This table holds calculated values of lattice parameter a, lattice parameter b, band gap and formation energy for 7 crystals of space group Ima2 that contain sulfur. The calculations used PBE and were run in GPAW.

| crystal | a (Å) | b (Å) | band gap (eV) | formation energy (eV/atom) |
|---|---|---|---|---|
| CdZnS2 | 8.03 | 8.06 | 1.33 | -0.72 |
| Mg2SeS | 8.26 | 8.26 | 2.70 | -1.34 |
| In2TeS | 6.88 | 8.43 | 0.00 | -0.34 |
| Mo2TeS3 | 6.55 | 10.18 | 0.00 | -0.52 |
| Ge2TeS3 | 6.95 | 10.38 | 0.00 | -0.08 |
| Sn2SeS3 | 7.61 | 10.64 | 0.83 | -0.37 |
| Sn2TeS3 | 7.89 | 10.77 | 0.00 | -0.28 |

No crystal in the table exceeds the lattice parameter a of Mg2SeS, and none falls below that of Mo2TeS3. Crystals with a larger band gap mostly have a larger lattice parameter a as well. Sn2SeS3 and Sn2TeS3 go against this tendency. Sn2SeS3 has the larger band gap (0.83 eV against 0.00 eV), yet its lattice parameter a, 7.61 Å, is smaller than that of Sn2TeS3, 7.89 Å. Crystals that contain tellurium (4 in the table) reach a mean lattice parameter a of 7.07 Å, compared with 7.97 Å for the rest.